Results for crystals that contain oxygen: mean nearest-neighbour distance, band gap and density

This table contains mean nearest-neighbour distance, band gap and density of 11 crystals that contain oxygen. The values come from r2SCAN calculations run in VASP. The mean atomic mass follows directly from the composition and is not a calculation result.

```
crystal    structure  mean atomic mass (u)  mean nearest-neighbour distance (Å)  band gap (eV)  density (g/cm³)
ZnCd2O3        P-3m1                 56.37                                2.262          0.318              7.8
Cd3SeO2        P-3m1                 74.70                                2.479          0.000              7.7
CaW2O6         P-31m                 55.97                                2.023          0.000              7.1
WMoS3O          Imma                 65.33                                2.200          0.000              6.6
Y2WO6           Cmce                 50.85                                2.025          0.843              6.5
SrSc2HfO6        R32                 45.20                                2.041          3.485              5.9
CaRhO3          Cmcm                 38.20                                2.062          0.000              5.7
Ca2ZrSnO6       I4/m                 38.61                                2.133          4.864              5.0
CaSnO2           R3m                 47.70                                2.169          2.147              4.7
MgO             R-3m                 20.15                                2.098          5.021              3.6
Na3SbO4        P-43n                 31.84                                2.056          2.987              3.6
```

Density and band gap tend to move in opposite directions here. Crystals with a higher density mostly show a smaller band gap. The tendency does not hold for ZnCd2O3 compared with WMoS3O. With density values of 7.8 g/cm³ and 6.6 g/cm³, their band gaps are 0.318 eV and 0.000 eV, so the band gap of ZnCd2O3 is larger. The mean band gap is 0.281 eV among the 3 crystals that contain tungsten and 2.353 eV among the rest.